This section reports the outward shift of the neighbours and maximum shift of a host atom of 9 point defects in crystals that contain gold. The values were computed at the PET-OMAD-S level using UPET.

```
crystal     crystal structure                                                                                       defect  mean outward shift of neighbours (Å)  max. shift of a host atom (Å)
La2Au3Sb                 Pmm2  Au vacancy (next to 1 Au and 2 Sb), +1% biaxial strain in the (001) plane, cell of 23 atoms                                  -0.2                           0.21
MgAu                CsCl type                                                                 Mg vacancy, cell of 31 atoms                                   0.0                           0.04
CuAu5Sn6                  R-3                                                                 Sn vacancy, cell of 23 atoms                                   0.0                           0.10
K2AuBr4                P4/mmm                                                          Br-on-Au antisite, cell of 28 atoms                                   0.5                           0.53
Ba2AuPtAs2              P-6m2                                                          Au-on-Pt antisite, cell of 24 atoms                                   0.1                           0.08
Li2GaAu                 F-43m                                  Au-on-Li antisite (next to 4 Ga and 4 Li), cell of 32 atoms                                   0.0                           0.04
AuPd3              Cu3Au type                                                                 Pd vacancy, cell of 31 atoms                                   0.0                           0.05
Al2InAuP4                Pmm2                                                           P-on-Au antisite, cell of 32 atoms                                  -0.2                           0.20
InAuSe2                   R3m                                                          Au-on-In antisite, cell of 28 atoms                                  -0.1                           0.20
```

The outward shift of the neighbours and the maximum shift of a host atom appear to vary independently of each other within this set.